Comparison of density and volume per atom across crystals that contain indium

The table lists the density and volume per atom of 8 crystals that contain indium, calculated with r2SCAN in the unnamed plane-wave code. Mean atomic mass is determined by the formula and was not calculated.

| crystal | structure | mean atomic mass (u) | density (g/cm³) | volume per atom (Å³) |
|---|---|---|---|---|
| Sc5In2N7 | C2/m | 39 | 5.6 | 11.7 |
| YSc2In3N6 | P4mm | 51 | 6.7 | 12.6 |
| MnIn2F4 | I4/mmm | 52 | 5.0 | 17.2 |
| Cs2NaInF6 | Fm-3m | 52 | 4.9 | 17.5 |
| MgIn2S4 | spinel | 55 | 4.0 | 22.5 |
| GaIn3AsP3 | Cm | 73 | 4.8 | 25.0 |
| InGe | zinc blende | 94 | 5.4 | 29.0 |
| InAgAu2Sb | P3m1 | 148 | 10.9 | 22.5 |

InGe shows the largest volume per atom of the set, 29.0 Å³, and Sc5In2N7 the smallest, 11.7 Å³. Where the mean atomic mass is higher, the volume per atom is mostly larger too. Compare InAgAu2Sb and GaIn3AsP3. The mean atomic mass is higher for InAgAu2Sb (148 u) than for GaIn3AsP3 (73 u), while the volume per atom is smaller for InAgAu2Sb (22.5 Å³) than for GaIn3AsP3 (25.0 Å³).